For 8 crystals that contain fluorine, the density and volume per atom were calculated with PET-OMat-S+D3(BJ) using UPET 0.3.1. The results are collected in the following table. The mean atomic mass listed in the table is not a result of the calculations but follows directly from the chemical formula.

```
crystal            density (g/cm³)  volume per atom (Å³)  mean atomic mass (u)
HgF (I4/mmm)                  9.55                  19.1                 109.8
IF3 (Cmc2_1)                  4.17                  18.3                  46.0
CsKH2F4 (I422)                3.14                  16.5                  31.3
Na2CaOF2 (P4/mmm)             2.35                  16.5                  23.3
LaOF (P4/nmm)                 6.06                  15.9                  58.0
VOF3 (P2_1/c)                 2.98                  13.8                  24.8
AsF5 (I4/m)                   3.44                  13.7                  28.3
CaZnF4 (I4_1/amd)             4.13                  12.2                  30.2
```

A higher mean atomic mass mostly goes together with a higher density in this table. One departure from the trend concerns CsKH2F4 and AsF5. With a mean atomic mass of 31.3 u, CsKH2F4 lies above AsF5 at 28.3 u, but its density, 3.14 g/cm³, is lower than that of AsF5, 3.44 g/cm³. That CsKH2F4 is less dense than AsF5 while having heavier atoms is explained by the space these atoms take up. The volume per atom is 16.5 Å³, compared with 13.7 Å³ for AsF5.